## Computed change in volume per atom and distance to the site's neighbours for carbon-doped crystals

Calculations with PBE, run in VASP 6.6.1, provide the change in volume per atom and distance to the site's neighbours of the 9 carbon-doped crystals below.

```
crystal     crystal structure                     defect  change in volume (%)  mean distance to neighbours (Å)
AlGa2N3                  P3m1  C-doped, cell of 24 atoms                  1.34                            1.980
YScAl4N6                   Cm  C-doped, cell of 36 atoms                  0.87                            2.040
Hf3TiN4                  R-3m  C-doped, cell of 32 atoms                  0.50                            2.252
InAlN2                   P3m1  C-doped, cell of 36 atoms                  0.30                            2.146
ZnGeN2                   P3m1  C-doped, cell of 36 atoms                  0.28                            1.942
WMoN2                    P3m1  C-doped, cell of 32 atoms                  0.11                            2.167
WB2                  P6_3/mmc  C-doped, cell of 48 atoms                 -0.26                            1.689
ZnPt5P                 P4/mmm  C-doped, cell of 28 atoms                 -0.40                            2.453
Al3GaSb2P2              P-4m2  C-doped, cell of 32 atoms                 -3.51                            2.040
```

The change in volume per atom ranges from -3.51 % for C-doped Al3GaSb2P2 to 1.34 % for C-doped AlGa2N3. The distance to the site's neighbours and the change in volume per atom show no clear relation in this table. The 6 crystals that contain nitrogen have a mean change in volume per atom of 0.57 %, the others a mean of -1.39 %.